Below are the density, volume per atom, formation energy and density of states near the Fermi level of 11 crystals that contain nickel. We calculated them with PBEsol, using the unnamed code.

| crystal | structure | density (g/cm³) | volume per atom (Å³) | formation energy (eV/atom) | DOS within 0.2 eV of the Fermi level (states/eV per atom) |
|---|---|---|---|---|---|
| NiSn | Pnma | 9.08 | 16.2 | −0.2505 | 0.3 |
| Al3Ni2Au3 | P4mm | 11.38 | 14.4 | −0.3291 | 0.4 |
| Ni3Sn2S2 | R-3m | 7.17 | 15.8 | −0.4631 | 0.5 |
| Ni3Pd3Sn2 | Pmm2 | 10.72 | 14.2 | −0.3145 | 0.6 |
| ThInNi | P-62m | 10.81 | 20.8 | −0.5012 | 0.6 |
| MnNi4Ge3 | Im-3m | 8.77 | 12.0 | −0.1716 | 0.6 |
| TiNi2Pt2Mo | Cm | 13.40 | 13.5 | −0.4994 | 0.7 |
| NiIrW2 | Pmmm | 18.44 | 13.9 | −0.1194 | 0.7 |
| TiNi2Pt | Heusler | 11.81 | 12.7 | −0.4866 | 0.7 |
| MnCoNiPd | Pmm2 | 9.50 | 12.2 | 0.0414 | 0.9 |
| AlCo3Ni4 | P2/m | 8.54 | 10.7 | −0.1398 | 1.2 |

Crystals with a higher density of states near the Fermi level tend to have a smaller volume per atom. The rule is not strict. ThInNi is an exception. Its density of states near the Fermi level is higher than that of Al3Ni2Au3 (0.6 states/eV per atom against 0.4 states/eV per atom). Yet its volume per atom is larger: 20.8 Å³ against 14.4 Å³. Another counter-example is TiNi2Pt2Mo compared with MnNi4Ge3. The higher density of states near the Fermi level belongs to TiNi2Pt2Mo, with 0.7 states/eV per atom against 0.6 states/eV per atom. Even so, TiNi2Pt2Mo has a volume per atom of 13.5 Å³, which is larger than the 12.0 Å³ of MnNi4Ge3. Of all the crystals here, ThInNi has the largest volume per atom: 20.8 Å³. At the other end sits AlCo3Ni4, with 10.7 Å³.